# Data set: point defects in crystals that contain sulfur and their change in volume per atom and distance to the site's neighbours

We consider 15 point defects in crystals that contain sulfur. For each of them, change in volume per atom and distance to the site's neighbours were calculated with r2SCAN, using VASP 6.6.1.

| crystal | crystal structure | defect | change in volume (%) | mean distance to neighbours (Å) |
|---|---|---|---|---|
| Cd4SeS3 | P3m1 | 25% In | 4.1 | 2.6059 |
| CuS | P6_3/mmc | 16.7% Br | 10.5 | 2.7591 |
| Co3S4 | Fd-3m | Mg-doped, cell of 28 atoms | 3.2 | 2.4516 |
| TaPbS2 | P6_3/mmc | 12.5% Ga | -1.3 | 2.8787 |
| ZnS | P6_3mc | Rh-doped, cell of 32 atoms | 0.4 | 2.3771 |
| PtS | P4_2/mmc | 6.25% P | 0.1 | 2.2952 |
| Cd2SeS | R3m | 12.5% P | -0.8 | 2.5208 |
| Co9S8 | Fm-3m | Mn-doped, cell of 34 atoms | -0.4 | 2.2770 |
| Cu2HgGeS4 | I-42m | 25% Cd | 6.6 | 2.5486 |
| CdS | wurtzite | Hg-doped, cell of 36 atoms | 0.1 | 2.5720 |
| ZrHfGe2S2 | P4mm | 25% Si | -1.1 | 2.6846 |
| ScTlS2 | P6_3/mmc | Hg-doped, cell of 32 atoms | -0.4 | 3.1941 |
| SnS2 | Fd-3m | Ti-doped, cell of 24 atoms | -1.7 | 2.4745 |
| Cu3TeS3Cl | R3m | Se-doped, cell of 32 atoms | 0.3 | 2.3624 |
| Pd4Se3S5 | R3 | 20% I | 7.5 | 2.6589 |

Does the distance to the site's neighbours follow the change in volume per atom? For these crystals, no clear pattern emerges.